## Table of volume per atom, elastic constant C11, elastic constant C44 and shear modulus for crystals of space group Pm-3m that contain germanium

Here are the volume per atom, elastic constant C11, elastic constant C44 and shear modulus of 8 crystals of space group Pm-3m that contain germanium, as obtained from PBEsol calculations with Quantum ESPRESSO 7.5.

```
crystal,volume per atom (Å³),C11 (GPa),C44 (GPa),shear modulus (GPa)
Ca3GeO,20.372,135.3,52.90,53.3
Ti3AlGe,19.773,274.0,15.54,43.2
Ti3InGe,20.235,260.9,16.05,41.9
Ca3GeN,21.492,108.7,44.19,40.8
Ca3GeSe4,24.505,127.2,24.07,33.7
Sr3GeSe4,28.027,115.3,18.95,28.4
Ge,18.989,175.9,8.99,24.2
Ba3GeSe4,32.589,102.0,13.32,22.1
```

Ti3AlGe has the highest elastic constant C11 in the table at 274.0 GPa, and Ba3GeSe4 the lowest elastic constant C11 at 102.0 GPa. The volume per atom and the elastic constant C11 tend to move in opposite directions in this table. Ti3AlGe has a larger volume per atom than Ge (19.773 Å³ vs. 18.989 Å³), yet the elastic constant C11 of Ti3AlGe is higher: 274.0 GPa vs. 175.9 GPa. Of these crystals, 3 contain selenium. Their mean elastic constant C11 is 114.8 GPa, while the others have a mean of 191.0 GPa.